Table of Young's modulus, volume per atom, elastic constant C44 and bulk modulus: crystals of space group Fd-3m

Here are the Young's modulus, volume per atom, elastic constant C44 and bulk modulus of 8 crystals of space group Fd-3m. None of these values is taken from experiment: each comes from my own SevenNet-l3i5 calculation in SevenNet.

| crystal | Young's modulus (GPa) | volume per atom (Å³) | C44 (GPa) | bulk modulus (GPa) |
|---|---|---|---|---|
| SnSe2 | 34.17 | 28.5 | 16 | 28 |
| SnS2 | 51.03 | 24.4 | 27 | 36 |
| Cd2Ru2O7 | 171.20 | 12.3 | 71 | 173 |
| La2Zr2O7 | 204.06 | 14.7 | 80 | 157 |
| Sc2Sn2O7 | 210.50 | 12.1 | 61 | 169 |
| Sc2Hf2O7 | 212.76 | 12.2 | 64 | 168 |
| Sc2Ti2O7 | 229.84 | 11.0 | 70 | 195 |
| Lu2Mn2O7 | 250.20 | 11.0 | 96 | 188 |

In this table Sc2Ti2O7 has the highest bulk modulus, 195 GPa, and SnSe2 the lowest, 28 GPa. The bulk modulus and the volume per atom tend to move in opposite directions: where the bulk modulus is higher, the volume per atom is mostly smaller. The tendency does not hold for Cd2Ru2O7 and Sc2Sn2O7: although the bulk modulus of Cd2Ru2O7 (173 GPa) is higher than that of Sc2Sn2O7 (169 GPa), the volume per atom of Cd2Ru2O7 (12.3 Å³) is larger than that of Sc2Sn2O7 (12.1 Å³). I average the bulk modulus separately: 78 GPa for the 3 crystals that contain tin, and 176 GPa for the rest.